For 15 crystals of space group P2_1/m we calculated the longitudinal speed of sound and bulk modulus with PET-MAD-S 1.6 in UPET, and the results are in the table below.

| crystal | longitudinal speed of sound (km/s) | bulk modulus (GPa) |
|---|---|---|
| Sb2Te2Se | 2.5 | 19.2 |
| TiSnO3 | 3.7 | 34.7 |
| SrAgBiSe3 | 3.2 | 40.0 |
| Ba2BrClF2 | 3.7 | 41.6 |
| BaSeO3 | 4.1 | 49.8 |
| In2AsP | 4.2 | 54.3 |
| SrSeO3 | 4.6 | 58.4 |
| NbMoTe3 | 3.6 | 59.3 |
| Al2AsP | 6.5 | 73.0 |
| CuAg2Sn | 3.5 | 87.5 |
| Al2CuAu | 4.3 | 101.0 |
| TiPdSi2 | 5.3 | 123.7 |
| ZrTi3Si4 | 7.5 | 134.7 |
| TiNbSi4 | 7.4 | 141.6 |
| Zr2HfN3 | 6.4 | 211.3 |

There is a rough trend that the bulk modulus is higher where the longitudinal speed of sound is higher. The trend breaks for BaSeO3 and CuAg2Sn. BaSeO3 has a longitudinal speed of sound of 4.1 km/s and CuAg2Sn one of 3.5 km/s, yet the bulk modulus is 49.8 GPa for BaSeO3 and 87.5 GPa for CuAg2Sn, so lower for BaSeO3. The mean bulk modulus is 133.3 GPa for the 3 crystals that contain silicon and 69.2 GPa for all other crystals in the table. Al2AsP and Zr2HfN3 are a good example that a similar longitudinal speed of sound does not mean a similar bulk modulus: 6.5 km/s and 6.4 km/s, but 73.0 GPa and 211.3 GPa. The bulk modulus ranges from 19.2 GPa for Sb2Te2Se up to 211.3 GPa for Zr2HfN3.